Calculated mean nearest-neighbour distance and band gap of films that contain tantalum

Calculated mean nearest-neighbour distance and band gap for 9 films that contain tantalum are given in the table. The calculations used AM05 as implemented in SIESTA.

| crystal | crystal structure | film | mean nearest-neighbour distance (Å) | band gap (eV) |
|---|---|---|---|---|
| TaNb(010) | Cmme | 7.0 Å | 2.78 | 0.0 |
| TaNbW(001) | – | 14 Å, Nb at the surface | 2.75 | 0.0 |
| TaWMo(001) | – | 14 Å, Mo at the surface | 2.70 | 0.0 |
| TaReW(001) | – | 14 Å, Re at the surface | 2.66 | 0.0 |
| TiTaSi2(010) | – | 8 Å, Ta at the surface | 2.64 | 0.0 |
| TaP4(101) | P4/mmm | 8.1 Å | 2.26 | 0.0 |
| Ta2O5(010) | Cmmm | 6.6 Å | 1.92 | 1.7 |
| LiTaO3(11-20) | R-3 | 7.9 Å | 1.91 | 4.1 |
| Ta2ZnO6(001) | P4_2/mnm | 4.6 Å | 1.85 | 0.7 |

The mean nearest-neighbour distance ranges from 1.85 Å for Ta2ZnO6(001) to 2.78 Å for TaNb(010). Crystals with a larger band gap tend to have a smaller mean nearest-neighbour distance, although the trend is not strict. Compare Ta2O5(010) with Ta2ZnO6(001). The band gap is 1.7 eV for Ta2O5(010) and 0.7 eV for Ta2ZnO6(001), so it is larger for Ta2O5(010), yet the mean nearest-neighbour distance of Ta2O5(010), 1.92 Å, is larger than the 1.85 Å of Ta2ZnO6(001).